We calculated the density of states near the Fermi level and net spin moment per atom of 13 crystals that contain silicon with LDA, using SIESTA 5.4.2, and list them in the following table. Before the property calculations, each structure was relaxed with PBE. The mean atomic mass was obtained from the formula of each crystal, not calculated.

```
crystal        structure  mean atomic mass (u)  DOS within 0.2 eV of the Fermi level (states/eV per atom)  net moment per atom (μB)
Ru6SiGe           P4/mmm                  88.4                                                      1.740                      0.00
HfCoSi      half-Heusler                  88.5                                                      1.686                      0.16
Co6SiGe           P4/mmm                  56.8                                                      1.647                      0.39
AlCo4Si            P-6m2                  48.5                                                      1.556                      0.23
GaFe2Ag4Si          R-3m                  80.1                                                      1.218                      0.77
Mn6SiGe           P4/mmm                  53.8                                                      1.167                      1.25
V2GaAg4Si           R-3m                  78.9                                                      0.988                      0.58
Mn2GaSi           Pmn2_1                  51.9                                                      0.944                      0.97
VWSi2             Pmc2_1                  72.7                                                      0.899                      0.00
Fe6SiGe           P4/mmm                  54.5                                                      0.874                      1.55
Mn2CoSi            F-43m                  49.2                                                      0.807                      0.74
HfCoNiSi2          I-4m2                  70.5                                                      0.789                      0.00
NiPt2RuSi4            Pm                  82.8                                                      0.393                      0.00
```

Knowing the mean atomic mass of a crystal here says little about its density of states near the Fermi level. For AlCo4Si and Mn2CoSi, the mean atomic mass is almost the same, 48.5 u and 49.2 u, whereas the density of states near the Fermi level is clearly different, 1.556 states/eV per atom and 0.807 states/eV per atom. Values of density of states near the Fermi level range from 0.393 states/eV per atom for NiPt2RuSi4 to 1.740 states/eV per atom for Ru6SiGe.